The table below lists the gap between filled and empty levels and defect formation energy of 10 point defects in crystals that contain aluminium, all of which I calculated with PBEsol in Quantum ESPRESSO 7.5.

```
crystal,crystal structure,defect,gap between filled and empty levels (eV),defect formation energy (eV)
GaAlN2,P3m1,"Al interstitial, cell of 37 atoms",0.237,7.335
AlGa2P3,P3m1,"Al vacancy (site 2 of 2), cell of 35 atoms",0.000,4.817
AlGa4InP6,P3m1,"Ga vacancy (site 2 of 4), cell of 35 atoms",0.000,4.304
AlInP2,R3m,"Al vacancy, cell of 27 atoms",0.000,3.709
AlGa2In2P5,Cm,"P vacancy (next to 1 Al, 2 Ga and 1 In), cell of 29 atoms",0.000,3.237
AlInAsP,Pmm2,"As vacancy, cell of 31 atoms",0.000,2.925
AlGa2AsP2,Imm2,"As-on-Ga antisite (next to 4 P), cell of 30 atoms",0.445,2.297
Al3Ga2Sb4P,R3m,"Sb-on-Al antisite (next to 3 P and 1 Sb), cell of 30 atoms",0.442,1.089
Al3GaAs2P2,Cm,"Al-on-Ga antisite, cell of 32 atoms",1.316,-0.312
AlInSbP,Pmm2,"Al-on-In antisite, cell of 32 atoms",0.264,-0.363
```

On the whole, the defect formation energy is lower where the gap between filled and empty levels is larger. The tendency does not hold for the Al interstitial in GaAlN2 and the Al vacancy in AlInP2: with 0.237 eV the gap between filled and empty levels of the Al interstitial in GaAlN2 is larger than the 0.000 eV of the Al vacancy in AlInP2, while the defect formation energy of the Al interstitial in GaAlN2, 7.335 eV, is higher than that of the Al vacancy in AlInP2, 3.709 eV. Another case that does not fit is the As-on-Ga antisite in AlGa2AsP2 compared with the Al-on-In antisite in AlInSbP. With 0.445 eV against 0.264 eV, the As-on-Ga antisite in AlGa2AsP2 has the larger gap between filled and empty levels, and still its defect formation energy of 2.297 eV is higher than the -0.363 eV I obtain for the Al-on-In antisite in AlInSbP. The 3 crystals that contain arsenic have a mean gap between filled and empty levels of 0.587 eV. The others average 0.135 eV.

The defect energies are for neutral defects, with atoms exchanged with the pure elements.